The table lists the maximum gap near the Fermi level and maximum shift of a host atom of 14 point defects in crystals that contain tellurium, calculated with PBE in GPAW 26.7.0.

| crystal | crystal structure | defect | max. gap near the Fermi level (eV) | max. shift of a host atom (Å) |
|---|---|---|---|---|
| Pb3Te2Se | P-3m1 | Pb vacancy (next to 3 Se and 3 Te), cell of 23 atoms | 0.7 | 0.21 |
| Zn3Cd3TeS5 | P3m1 | S vacancy (site 5 of 5), cell of 35 atoms | 0.4 | 0.48 |
| Bi3SbTe6 | – | Te vacancy (site 5 of 6), sheet, cell of 19 atoms | 0.4 | 0.21 |
| HfTeS | – | S-on-Te antisite, sheet, cell of 36 atoms | 0.3 | 0.07 |
| BiSb3Te4Se2 | – | Sb-on-Se antisite (next to 1 Bi and 5 Sb), sheet, cell of 20 atoms | 0.4 | 0.12 |
| Ge5Te4S | Cm | Te vacancy (site 3 of 4), cell of 29 atoms | 0.2 | 0.65 |
| MoTe2 | – | Te vacancy, sheet, cell of 35 atoms | 0.8 | 0.16 |
| BaTe | rock salt | C interstitial, cell of 33 atoms | 0.9 | 0.43 |
| Ge2TeS | Cm | Ge vacancy (6-fold site), cell of 35 atoms | 0.7 | 0.41 |
| Ga2TeS2 | I4_1md | Li interstitial, cell of 31 atoms | 1.9 | 0.10 |
| GeSnTeSe | R3m | Te-on-Se antisite, cell of 28 atoms | 0.4 | 0.13 |
| GaInTeSe | – | Te-on-Se antisite, sheet, cell of 36 atoms | 1.6 | 0.05 |
| InBi2SbTe3Se3 | – | Sb-on-Bi antisite (next to 4 Se and 2 Te), sheet, cell of 20 atoms | 0.7 | 0.09 |
| LiInTe2 | I-42d | Te vacancy, cell of 31 atoms | 1.1 | 0.76 |

The Li interstitial in Ga2TeS2 tops the table in maximum gap near the Fermi level with 1.9 eV, while the Te vacancy in Ge5Te4S is at the bottom with 0.2 eV. In this table, maximum shift of a host atom and maximum gap near the Fermi level show no clear relation.